You'll find 15 crystals that contain fluorine listed below together with their mean nearest-neighbour distance, minimum direct gap and density, each calculated with PW91 using GPAW.

```
crystal     structure  mean nearest-neighbour distance (Å)  minimum direct gap (eV)  density (g/cm³)
PbClF          P4/nmm                                2.740                     3.42            6.956
MgF2           rutile                                2.004                     6.96            3.075
BaSrF4           R-3m                                2.566                     6.68            4.497
BaSrF4         P4/mmm                                2.590                     6.69            4.501
AlF3        ReO3 type                                1.820                     8.29            2.889
CaF2             Pnma                                2.331                     7.53            3.368
Rb4PdPtF12       R-3m                                2.209                     1.61            4.266
BaF2         fluorite                                2.708                     6.81            4.762
LaH2F          P6/mmm                                2.373                     2.48            3.766
SrPbF4         P4/mmm                                2.547                     4.92            5.960
YSc2F9           Cmmm                                2.042                     6.34            2.691
BaClF          P4/nmm                                2.861                     5.45            4.437
LaYF6            P2/m                                2.305                     6.60            4.314
SnClF          P4/nmm                                2.684                     2.86            4.785
SrClF          P4/nmm                                2.712                     5.95            3.886
```

Of all the crystals here, BaClF has the largest mean nearest-neighbour distance (2.861 Å) and AlF3 the smallest (1.820 Å). If you compare two crystals, the one with the higher density usually has the larger mean nearest-neighbour distance as well. SrPbF4 has a higher density than BaClF (5.960 g/cm³ against 4.437 g/cm³), but its mean nearest-neighbour distance, 2.547 Å, is smaller than that of BaClF, 2.861 Å.